For 15 crystals of space group Fm-3m that contain oxygen the table gives elastic constant C44, lattice parameter a and shear modulus. The numbers were calculated with PBEsol, run in VASP 6.6.1.

| crystal | C44 (GPa) | a (Å) | shear modulus (GPa) |
|---|---|---|---|
| LuScAl2O6 | 139.33 | 7.250 | 144.7 |
| Ca2MgSO6 | 107.83 | 7.327 | 102.9 |
| Sr2MgSO6 | 124.65 | 7.512 | 103.0 |
| Ca2AlSbO6 | 105.19 | 7.658 | 107.3 |
| Sr2TiMnO6 | 118.64 | 7.665 | 118.7 |
| Sr2InPO6 | 97.41 | 7.698 | 97.9 |
| Ba2MgSO6 | 114.18 | 7.770 | 76.8 |
| BaTi2SnO6 | 110.33 | 7.888 | 105.0 |
| SrCaSn2O6 | 76.66 | 8.088 | 90.5 |
| BaSrNb2O6 | 71.57 | 8.091 | 91.5 |
| BaNb2PbO6 | 43.35 | 8.109 | 66.0 |
| Ba2ZrPdO6 | 81.84 | 8.134 | 96.1 |
| Ba2RuSnO6 | 86.44 | 8.147 | 95.0 |
| Ba2NaBrO6 | 50.72 | 8.152 | 52.2 |
| Ba2CaTeO6 | 62.14 | 8.397 | 70.2 |

The shear modulus spans from Ba2NaBrO6, at 52.2 GPa, to LuScAl2O6, at 144.7 GPa. Crystals with a higher elastic constant C44 tend to have a higher shear modulus as well, though not in every case. Compare Ba2MgSO6 and Sr2InPO6. The elastic constant C44 of Ba2MgSO6 is higher (114.18 GPa against 97.41 GPa), but its shear modulus is lower (76.8 GPa against 97.9 GPa). Swap one element down the group and the shear modulus follows no steady direction: Ca2MgSO6 102.9 GPa, Sr2MgSO6 103.0 GPa, Ba2MgSO6 76.8 GPa. The 8 crystals that contain barium have a mean shear modulus of 81.6 GPa. For the others it is 109.3 GPa.